**Minimum direct gap, electron affinity and ionisation energy of films with (10-10) faces**

Each of the 6 films with (10-10) faces below appears with its minimum direct gap, electron affinity and ionisation energy. The values come from calculations with PW91 in VASP. We take the geometries from an earlier relaxation with PBE.

| crystal | crystal structure | film | minimum direct gap (eV) | electron affinity (eV) | ionisation energy (eV) |
|---|---|---|---|---|---|
| SiC(10-10) | P6_3mc | 10.7 Å, H-capped | 2.59 | 2.46 | 5.05 |
| AlN(10-10) | wurtzite | 8.1 Å | 2.57 | 3.19 | 5.68 |
| SiGe3(10-10) | P6_3mc | 7.0 Å, H-capped | 1.09 | 3.62 | 4.65 |
| PbS(10-10) | P6_3mc | 10.7 Å | 0.82 | 4.19 | 5.01 |
| GaIn5P6(10-10) | P31m | 6.2 Å | 1.41 | 4.24 | 5.47 |
| Pb4SeS3(10-10) | R-3m | 6.2 Å | 0.34 | 4.35 | 4.65 |

With almost equal ionisation energy (5.05 eV for SiC(10-10), 5.01 eV for PbS(10-10)), the two crystals still reach quite different values of minimum direct gap, 2.59 eV and 0.82 eV. As a rule, the crystals with the higher ionisation energy also show the larger minimum direct gap. Compare AlN(10-10) with SiC(10-10): the ionisation energy of AlN(10-10), 5.68 eV, exceeds that of SiC(10-10), 5.05 eV, yet the minimum direct gap of AlN(10-10), 2.57 eV, is smaller than the 2.59 eV of SiC(10-10).